Sheets that contain sulfur: electron affinity, ionisation energy and minimum direct gap from calculation

For each of 7 sheets that contain sulfur, the following table gives the electron affinity, ionisation energy and minimum direct gap as calculated with r2SCAN in the unnamed plane-wave code. Structural relaxation had been carried out separately with PBE+D3(BJ), prior to the calculations reported here.

```json
[
  {"crystal": "WMoS4", "form": "single layer", "electron affinity (eV)": 4.107, "ionisation energy (eV)": 6.02, "minimum direct gap (eV)": 1.9},
  {"crystal": "In2SeS", "form": "2 layers", "electron affinity (eV)": 4.625, "ionisation energy (eV)": 6.23, "minimum direct gap (eV)": 1.7},
  {"crystal": "Sb2TeSeS", "form": "3 layers", "electron affinity (eV)": 4.706, "ionisation energy (eV)": 5.38, "minimum direct gap (eV)": 0.7},
  {"crystal": "Hf2Se3S", "form": "2 layers", "electron affinity (eV)": 5.090, "ionisation energy (eV)": 5.90, "minimum direct gap (eV)": 0.9},
  {"crystal": "SnS2", "form": "2 layers", "electron affinity (eV)": 5.284, "ionisation energy (eV)": 7.04, "minimum direct gap (eV)": 2.0},
  {"crystal": "GeSeS", "form": "single layer", "electron affinity (eV)": 5.827, "ionisation energy (eV)": 5.95, "minimum direct gap (eV)": 0.4},
  {"crystal": "TiSnS4", "form": "single layer", "electron affinity (eV)": 6.373, "ionisation energy (eV)": 6.66, "minimum direct gap (eV)": 1.0}
]
```

Across the table, the minimum direct gap ranges from 0.4 eV for GeSeS to 2.0 eV for SnS2. In most cases, a larger minimum direct gap goes together with a higher ionisation energy. This does not hold for WMoS4 compared with TiSnS4. With a larger minimum direct gap, 1.9 eV versus 1.0 eV, WMoS4 nonetheless has a lower ionisation energy, 6.02 eV versus 6.66 eV. The 4 crystals that contain selenium have a mean minimum direct gap of 0.9 eV, compared with 1.6 eV for the rest.